# Values of phonon-limited resistivity at 300 K, formation energy and basal-plane product of resistivity and mean free path for crystals of two elements

With PBEsol in the unnamed plane-wave code, the phonon-limited resistivity at 300 K, formation energy and basal-plane product of resistivity and mean free path were calculated for 8 crystals of two elements, and the table collects the results.

```
crystal            resistivity from phonons at 300 K (μΩ cm)  formation energy (eV/atom)  basal-plane product of resistivity and mean free path (×10⁻¹⁶ Ω m²)
NbW4 (R-3m)                                              4.2                     -0.0586                                                                 9.20
Ta3W2 (I4/mmm)                                           8.7                     -0.0875                                                                 5.50
YSi2 (R-3m)                                             14.8                     -0.6256                                                                13.17
Al2Mo (P4/mmm)                                          20.2                     -0.0211                                                                14.93
PtRu2 (P-62m)                                           22.8                      0.0563                                                                 7.28
Pt4Mo (I4/m)                                            23.5                     -0.2883                                                                11.84
BaSi2 (CdI2 type)                                       26.7                     -0.4356                                                                18.76
Sc2O (I4_1/amd)                                         54.9                     -2.0902                                                                18.79
```

The phonon-limited resistivity at 300 K of Sc2O, 54.9 μΩ cm, is the highest in the table, and that of NbW4, 4.2 μΩ cm, is the lowest. A larger basal-plane product of resistivity and mean free path mostly goes with a higher phonon-limited resistivity at 300 K. The tendency does not hold for YSi2 and PtRu2: the basal-plane product of resistivity and mean free path of YSi2 is larger (13.17 ×10⁻¹⁶ Ω m² against 7.28 ×10⁻¹⁶ Ω m²), but its phonon-limited resistivity at 300 K, 14.8 μΩ cm, is lower than that of PtRu2, 22.8 μΩ cm. The basal-plane product of resistivity and mean free path hardly separates BaSi2 from Sc2O, at 18.76 ×10⁻¹⁶ Ω m² and 18.79 ×10⁻¹⁶ Ω m², while the phonon-limited resistivity at 300 K does, at 26.7 μΩ cm and 54.9 μΩ cm.